Survey of mean nearest-neighbour distance and band gap in crystals that contain phosphorus

This table brings together the mean nearest-neighbour distance and band gap of 19 crystals that contain phosphorus. The numbers come from calculations with r2SCAN+D3(BJ) in VASP 6.6.1. The mean atomic mass in the table is not a calculated result but follows directly from each formula.

| crystal | mean nearest-neighbour distance (Å) | mean atomic mass (u) | band gap (eV) |
|---|---|---|---|
| Ga2As3P4N3 (P3m1) | 2.116 | 44.18 | 0.0 |
| GaB5P2N4 (Amm2) | 1.562 | 20.15 | 0.0 |
| AlB5P3N3 (P3m1) | 1.729 | 18.00 | 0.0 |
| Ca3Ag3BiP2 (P-6) | 2.805 | 79.42 | 0.0 |
| VP2S6 (R3) | 2.067 | 33.92 | 0.0 |
| InGeP (P6_3/mmc) | 2.727 | 72.81 | 0.0 |
| Ga3SbP2 (P3m1) | 2.390 | 65.48 | 0.2 |
| GePBr (P6_3mc) | 2.515 | 61.17 | 0.4 |
| P2Te2S (R-3m) | 2.639 | 69.84 | 0.5 |
| AlInSbP (R3m) | 2.479 | 73.63 | 0.6 |
| Al4Ga2Sb3As2P (Pm) | 2.488 | 66.12 | 0.7 |
| NbPS4 (Cm) | 2.290 | 42.02 | 0.8 |
| GaIn2AsP2 (P3m1) | 2.461 | 72.71 | 0.9 |
| InP (wurtzite) | 2.543 | 72.90 | 1.2 |
| LiZnP (half-Heusler) | 2.449 | 34.43 | 1.5 |
| Mg3P2 (P-3m1) | 2.563 | 26.97 | 1.6 |
| Al4GaAs3P2 (I-4m2) | 2.404 | 46.44 | 1.8 |
| B4PN3 (R-3m) | 1.509 | 14.53 | 2.9 |
| PCl3 (P6_3) | 2.056 | 34.33 | 4.4 |

The mean nearest-neighbour distance spans from 1.509 Å for B4PN3 up to 2.805 Å for Ca3Ag3BiP2. There is a general tendency for a larger mean nearest-neighbour distance to come with a higher mean atomic mass, with some exceptions. Not every crystal fits, though. Ga3SbP2 has a mean atomic mass of 65.48 u against 26.97 u for Mg3P2, but its mean nearest-neighbour distance, at 2.390 Å, is smaller than the 2.563 Å of Mg3P2.